Each of the 8 point defects in crystals that contain molybdenum in this table has its defect formation energy, maximum shift of a host atom and outward shift of the neighbours given, calculated with PBE+D3(BJ) in VASP 6.6.1.

```
crystal	crystal structure	defect	defect formation energy (eV)	max. shift of a host atom (Å)	mean outward shift of neighbours (Å)
W2Mo2Se7S	P3m1	S-on-Se antisite (site 2 of 7), cell of 36 atoms	-0.47	0.036	-0.036
VW2MoS8	Pmm2	V-on-W antisite (site 1 of 2), cell of 24 atoms	0.02	0.055	-0.053
TiMoSe2S2	P-6m2	Mo-on-Ti antisite, cell of 24 atoms	1.50	0.024	-0.018
W3MoTe4S4	Pm	S vacancy (site 1 of 4), cell of 23 atoms	2.66	0.180	0.089
WMoS4	P-6m2	S vacancy (next to 3 Mo), cell of 23 atoms	3.33	0.038	-0.026
ZrMoS4	P-6m2	S vacancy (next to 3 Mo), cell of 23 atoms	3.69	0.236	0.011
Mo2Te2SeS	P3m1	S vacancy, cell of 23 atoms	3.80	0.100	-0.001
WMo3Se8	P-6m2	Se-on-Mo antisite (site 2 of 2), cell of 36 atoms	4.88	0.192	0.141
```

The maximum shift of a host atom ranges from 0.024 Å for the Mo-on-Ti antisite in TiMoSe2S2 up to 0.236 Å for the S vacancy in ZrMoS4. Crystals with a larger outward shift of the neighbours mostly have a larger maximum shift of a host atom too. The V-on-W antisite in VW2MoS8 and the Mo-on-Ti antisite in TiMoSe2S2 are one counterexample. The outward shift of the neighbours of the Mo-on-Ti antisite in TiMoSe2S2 (−0.018 Å) is larger than that of the V-on-W antisite in VW2MoS8 (−0.053 Å), but the maximum shift of a host atom of the Mo-on-Ti antisite in TiMoSe2S2 (0.024 Å) is smaller than that of the V-on-W antisite in VW2MoS8 (0.055 Å). The energies are for neutral defects, and the reference for added or removed atoms is the pure elements.